Properties of crystals of space group P4/nmm: lattice parameter a, band gap and Poisson's ratio

This table gives calculated lattice parameter a, band gap and Poisson's ratio for 13 crystals of space group P4/nmm. The calculations used PBE+D3(BJ) and were run in VASP 6.6.1.

```
crystal   a (Å)  band gap (eV)  Poisson's ratio
YIO        3.91           3.41           0.2161
LaIO       4.14           3.20           0.2016
BiClO      3.91           2.65           0.2726
BiBrO      3.94           2.17           0.2356
BiIO       4.00           1.60           0.2431
LiBiSO     3.89           1.59           0.2660
ZnSe       4.07           1.54           0.2204
PbO        4.04           1.25           0.3309
LaBiTe2O   4.27           0.52           0.3361
SrCaH4     3.94           0.42           0.2197
HfSiSe     3.57           0.00           0.2177
SnO        3.84           0.00           0.2419
HfSiO      3.27           0.00           0.2387
```

No clear relation between the band gap and the Poisson's ratio is apparent in this table. The 10 crystals that contain oxygen have a mean Poisson's ratio of 0.2583, compared with 0.2193 for the rest. The Poisson's ratio shows no steady trend in the series BiClO 0.2726, BiBrO 0.2356, BiIO 0.2431, in which only one element changes, moving down its group.